# Computed values of electron affinity, band gap and ionisation energy for films with (100) faces that contain tin

Listed below are 11 films with (100) faces that contain tin with their electron affinity, band gap and ionisation energy. The values were calculated in GPAW at the PBE level. Before these calculations, all structures had been relaxed with PBEsol.

\begin{tabular}{lrrrrr}
\hline
crystal & crystal structure & film & electron affinity (eV) & band gap (eV) & ionisation energy (eV) \\
\hline
LiSnSb(100) & Cmc2\_1 & 6.4 Å & 3.463 & 0.3 & 3.772 \\
SnPb3Te2Se2(100) & C2/m & 14.4 Å & 3.595 & 0.3 & 3.918 \\
Si3Ge2Sn(100) & Imm2 & 8.0 Å, H-capped & 3.546 & 0.9 & 4.427 \\
Si3GeSn2(100) & Imm2 & 6.2 Å, H-capped & 3.410 & 1.1 & 4.533 \\
SiGeSn(100) & Imm2 & 6.2 Å, H-capped & 3.374 & 1.2 & 4.622 \\
Hf3Sn2O10(100) & – & 9 Å, Sn at the surface & 4.926 & 0.6 & 5.485 \\
HfSnS4(100) & P2\_1 & 18.6 Å & 5.814 & 0.6 & 6.457 \\
Mg2SnO4(100) & Pbam & 7.8 Å & 4.708 & 1.8 & 6.505 \\
SiGeSn2O8(100) & Cmm2 & 9.6 Å & 6.018 & 1.0 & 6.982 \\
SnO2(100) & – & 11 Å, O at the surface & 6.394 & 0.8 & 7.235 \\
SnSiO4(100) & Pmn2\_1 & 5.9 Å & 5.898 & 1.4 & 7.252 \\
\hline
\end{tabular}

No crystal in the table had an electron affinity above that of SnO2(100), which was 6.394 eV, or below that of SiGeSn(100), which was 3.374 eV. In most cases, a higher ionisation energy went with a larger electron affinity. SiGeSn(100) and SnPb3Te2Se2(100) went against this. With an ionisation energy of 4.622 eV, SiGeSn(100) exceeded SnPb3Te2Se2(100), at 3.918 eV, yet the electron affinity of SiGeSn(100) was 3.374 eV and thus smaller than the 3.595 eV of SnPb3Te2Se2(100). The 5 crystals that contain oxygen had a mean electron affinity of 5.589 eV, the others one of 3.867 eV.